## Table of minimum direct gaps for crystals of three elements

The following table covers 15 crystals of three elements and gives their minimum direct gaps as calculated with LDA in FLEUR MaX-R8.1. These calculations use structures previously relaxed with PBE. The mean atomic mass does not come from the calculations. It follows directly from the formula.

```
crystal                    minimum direct gap (eV)  mean atomic mass (u)
ZnCd2Te3 (I-4m2)                               0.4                 112.2
Zr3TiS8 (Amm2)                                 0.4                  48.2
TaNb3N4 (Pmm2)                                 0.6                  64.5
InAlN2 (P-4m2)                                 1.0                  42.5
MgZnSe2 (R3m)                                  1.3                  61.9
HfTiO4 (I4_1/amd)                              1.3                  48.4
Sc2InN3 (Immm)                                 1.5                  41.1
Na3CuI4 (R-3m)                                 1.6                  80.0
BaTiO3 (cubic perovskite)                      1.8                  46.6
ScBiO3 (P6_3/mmc)                              1.8                  60.4
TiGeO4 (P-4m2)                                 1.9                  30.7
Mg2SnO4 (Pbam)                                 2.6                  33.0
ScAl3N4 (P3m1)                                 2.9                  22.7
NaNbO3 (R3m)                                   3.3                  32.8
MgSiN2 (I-42d)                                 3.6                  20.1
```

Averaged over the 3 crystals that contain magnesium, the minimum direct gap is 2.5 eV. The other crystals average 1.5 eV. Crystals with a larger minimum direct gap mostly have a lower mean atomic mass. One exception is Na3CuI4 compared with Zr3TiS8. Its minimum direct gap is larger (1.6 eV against 0.4 eV), while its mean atomic mass is higher (80.0 u against 48.2 u).